Table of mean nearest-neighbour distance, formation energy and density for crystals that contain selenium

Listed below are 14 crystals that contain selenium with their mean nearest-neighbour distance, formation energy and density. All values were computed with SG4 using VASP.

| crystal | structure | mean nearest-neighbour distance (Å) | formation energy (eV/atom) | density (g/cm³) |
|---|---|---|---|---|
| ScCuSe2 | I-42d | 2.45 | -0.8926 | 4.699 |
| In3AgSe2N2 | P-4m2 | 2.34 | -0.0473 | 6.448 |
| In3AgP2Se2 | P-4m2 | 2.56 | -0.2434 | 5.312 |
| AlAgSe2 | P-4m2 | 2.46 | -0.4926 | 5.068 |
| AlInSe2 | C2/c | 2.59 | -0.6055 | 5.161 |
| CdCu2GeSe4 | I-4 | 2.42 | -0.2809 | 5.742 |
| In3CuSb2Se2 | P-4m2 | 2.63 | -0.1485 | 5.800 |
| AlCuSe2 | Pmn2_1 | 2.35 | -0.4815 | 4.828 |
| Ag2HgSnSe4 | I-42m | 2.59 | -0.1883 | 6.452 |
| BiSbSe3 | C2/m | 2.69 | -0.0040 | 7.177 |
| GaHgSbSe | R3m | 2.55 | -0.1730 | 6.841 |
| InCuSe2 | I-42d | 2.45 | -0.3774 | 5.803 |
| AlAuSeS | I2_12_12_1 | 2.34 | -0.4472 | 6.374 |
| Ga2TeSe2 | I4_1md | 2.45 | -0.4560 | 5.052 |

A higher formation energy generally goes with a higher density. The trend does not hold for In3AgP2Se2 against AlAuSeS. Although In3AgP2Se2 has a higher formation energy, -0.2434 eV/atom compared with -0.4472 eV/atom, its density of 5.312 g/cm³ is lower than the 6.374 g/cm³ of AlAuSeS. In3AgSe2N2 and GaHgSbSe form a further exception. Although In3AgSe2N2 has a higher formation energy (-0.0473 eV/atom, compared with -0.1730 eV/atom for GaHgSbSe), its density is lower: 6.448 g/cm³, compared with 6.841 g/cm³. For the 3 entries that contain antimony, the mean density comes to 6.606 g/cm³. For the rest it is 5.540 g/cm³.